This table covers 17 crystals that contain ruthenium. It shows the density of states near the Fermi level, mean nearest-neighbour distance and formation energy of each. The values were computed with SCAN, using VASP 6.6.1.

```
crystal               DOS within 0.2 eV of the Fermi level (states/eV per atom)  mean nearest-neighbour distance (Å)  formation energy (eV/atom)
CoRuB2 (P2_1/m)                                                            0.46                               2.0711                      -0.227
Ru6SiGe2 (P-6)                                                             0.66                               2.4019                      -0.089
PdPt2RuGe4 (Pm)                                                            0.20                               2.4600                      -0.571
Al3CoNiRu (P3m1)                                                           0.43                               2.4602                      -0.794
YRuBi (half-Heusler)                                                       1.21                               2.8590                      -0.336
ZrHfRu4Si4 (P4/mmm)                                                        0.34                               2.4684                      -0.818
IrRuSi2 (P4/mmm)                                                           0.55                               2.5319                      -0.524
Hf2TiRuN4 (Pmmm)                                                           0.46                               2.1729                      -1.377
RuO2 (rutile)                                                              0.49                               1.9306                      -1.236
Al3Ru2 (P-3m1)                                                             0.33                               2.4857                      -0.595
IrRu (R-3m)                                                                0.81                               2.6426                      -0.043
NiRuSi2 (P4/mmm)                                                           0.28                               2.4438                      -0.515
RuW (WC type)                                                              0.71                               2.7098                       0.129
RuSi (NiAs type)                                                           0.46                               2.4054                      -0.408
IrRu (P4/mmm)                                                              0.80                               2.6644                      -0.082
RuSi (CsCl type)                                                           0.11                               2.5090                      -0.727
Ru3W (Pmmm)                                                                0.88                               2.6726                       0.077
```

The density of states near the Fermi level mostly grows with the formation energy. A few crystals may break this pattern. Compare NiRuSi2 with RuO2. The formation energy is higher for NiRuSi2, at -0.515 eV/atom against -1.236 eV/atom. The density of states near the Fermi level of NiRuSi2, 0.28 states/eV per atom, is nevertheless lower than that of RuO2, 0.49 states/eV per atom. Compare also PdPt2RuGe4 with Hf2TiRuN4. The formation energy is higher for PdPt2RuGe4, at -0.571 eV/atom against -1.377 eV/atom. The density of states near the Fermi level does not follow. For PdPt2RuGe4 it is 0.20 states/eV per atom, and for Hf2TiRuN4 it is 0.46 states/eV per atom, so it is lower for PdPt2RuGe4. Of all crystals here, YRuBi has the highest density of states near the Fermi level. Its value is 1.21 states/eV per atom. The lowest density of states near the Fermi level is that of RuSi (CsCl type), at 0.11 states/eV per atom.